The surface energy and mean nearest-neighbour distance below were calculated for 12 films with (110) faces that contain oxygen with MACE-MPA-0, using MACE.

```
crystal        crystal structure    film  surface energy (J/m²)  mean nearest-neighbour distance (Å)
MgO(110)             zinc blende   8.2 Å                    1.4                               1.9448
TaCrO4(110)               I4_1md   7.0 Å                    1.2                               1.9250
Mg3ZnO4(110)              P4/mmm  10.6 Å                    0.7                               2.1235
HfSiO4(110)                F-43m   8.7 Å                    1.4                               1.6778
In2Ge2O7(110)               C2/m  15.7 Å                    0.7                               1.8410
Ta2O5(110)                  Cmmm  14.9 Å                    0.6                               1.9242
TiSiO4(110)               I4_1md   8.8 Å                    0.7                               1.7739
CdO(110)             zinc blende   5.4 Å                    0.7                               2.1555
TiRuO4(110)               I4_1md   6.9 Å                    1.0                               1.8993
TiO2(110)               I4_1/amd   4.0 Å                    1.3                               1.8388
ZrHfO4(110)               I4_1/a   5.4 Å                    1.5                               2.0701
MgZnO2(110)               P4/mmm   8.5 Å                    0.7                               2.1390
```

Of all entries, CdO(110) has the largest mean nearest-neighbour distance (2.1555 Å) and HfSiO4(110) the smallest mean nearest-neighbour distance (1.6778 Å). Across these crystals, mean nearest-neighbour distance and surface energy do not follow each other in any clear way.